## Crystals that contain arsenic and their computed band gaps

Calculations with HSE06 in VASP 6.6.1 supply the band gaps of 18 crystals that contain arsenic, and the table collects the results. It should be kept in mind that the geometries come from a prior relaxation with PBE. Mean atomic mass is included for comparison, but it comes from the formula and not from the calculations.

```
crystal             band gap (eV)  mean atomic mass (u)
Al6Sb3As2P (Cm)              1.09                 59.00
Cd2BiAsSe6 (P31m)            0.00                 98.25
K3As5O9 (P31m)               4.19                 37.41
B2SbAs (P3m1)                1.21                 54.58
La2AsClF2 (P4mm)             0.87                 71.03
Na2LiAs3S6 (P2/m)            0.00                 39.17
Al4GaIn3As2P6 (Cm)           1.85                 53.61
Mg2As2O7 (C2/m)              4.86                 28.22
Ga3Sb2As (P3m1)              0.00                 87.94
Ga2In3Sb3As2 (R3m)           0.00                 99.90
Al2SbAs (Pmc2_1)             1.56                 62.66
Al2SbAs (R3m)                1.10                 62.66
K2AgAs (Cmcm)                1.68                 65.25
Al4AsP3 (Amm2)               2.04                 34.47
Al3GaAs2P2 (Fmm2)            1.96                 45.31
Al6SbAs4P (Cm)               1.94                 51.19
Al2InSb2As (P3m1)            0.33                 81.20
Ga2InAs3 (I-4m2)             0.58                 79.84
```

As a tendency, the crystals whose mean atomic mass is higher show a smaller band gap, even if a few do not fit. K2AgAs and Na2LiAs3S6 run against this tendency. K2AgAs has the higher mean atomic mass (65.25 u against 39.17 u), while its band gap of 1.68 eV is larger than the 0.00 eV of Na2LiAs3S6.